We calculated densities of states near the Fermi level for 10 crystals that contain cobalt with LAK, using VASP, and put the results in the table below. For the structures, we started from ones relaxed with r2SCAN. The mean atomic mass is fixed by the formula alone and isn't an output of the calculations.

| crystal | DOS within 0.2 eV of the Fermi level (states/eV per atom) | mean atomic mass (u) |
|---|---|---|
| Co2IrSi6 (P-3m1) | 0.285 | 53.2 |
| CoSi (C2/m) | 0.381 | 43.5 |
| Al4CoNi3 (Pmmm) | 0.455 | 42.9 |
| CoP (Pnma) | 0.491 | 45.0 |
| Al3Co2Ag (P2/m) | 0.494 | 51.1 |
| TiNbCo6 (P4/mmm) | 0.591 | 61.8 |
| Al4Co2CuPt (P1) | 0.625 | 60.6 |
| TaCo6Mo (P-6m2) | 0.873 | 78.8 |
| NbCo6Mo (P-6m2) | 0.885 | 67.8 |
| CoRu3 (Pmm2) | 0.926 | 90.5 |

The range of density of states near the Fermi level runs from 0.285 states/eV per atom for Co2IrSi6 up to 0.926 states/eV per atom for CoRu3. Roughly speaking, crystals with a higher density of states near the Fermi level tend to have a higher mean atomic mass too. It doesn't hold for Al4CoNi3 compared with Co2IrSi6. Its density of states near the Fermi level is higher (0.455 states/eV per atom against 0.285 states/eV per atom), yet its mean atomic mass, at 42.9 u, is lower than that of Co2IrSi6, at 53.2 u.